### Crystals of space group Cmmm that contain carbon: lattice parameter b and formation energy

Here 11 crystals of space group Cmmm that contain carbon are set side by side by their lattice parameter b and formation energy. Every value was computed with PET-OMAD-S using UPET 0.3.1.

```
crystal,b (Å),formation energy (eV/atom)
Zr3TaC4,9.20,-0.93
TaRu3C4,8.62,0.49
Hf4C3N,9.16,-1.31
Zr3VC4,9.05,-0.76
Ti2CN,12.75,-1.50
TaNb3C4,8.90,-0.65
Nb8C5N,8.80,-0.73
TaV3C4,8.42,-0.54
Zr3NbC4,9.21,-0.90
Nb2CN,13.34,-0.93
TaMo3C4,8.73,-0.11
```

At one end of the range stands TaRu3C4, whose formation energy of 0.49 eV/atom is the highest here. At the other end is Ti2CN, with -1.50 eV/atom. The lattice parameter b and the formation energy tend to pull in opposite directions: where the lattice parameter b is larger, the formation energy is usually lower.

The trend does not always hold. Zr3NbC4 has a larger lattice parameter b than Hf4C3N (9.21 Å against 9.16 Å), yet its formation energy is higher: -0.90 eV/atom compared with -1.31 eV/atom. Going down the group for one element while the rest stays fixed pushes the formation energy downwards without interruption: Zr3VC4 -0.76 eV/atom, Zr3NbC4 -0.90 eV/atom, Zr3TaC4 -0.93 eV/atom. The 5 crystals in the table that contain tantalum have a mean formation energy of -0.35 eV/atom, compared with -1.02 eV/atom for the rest.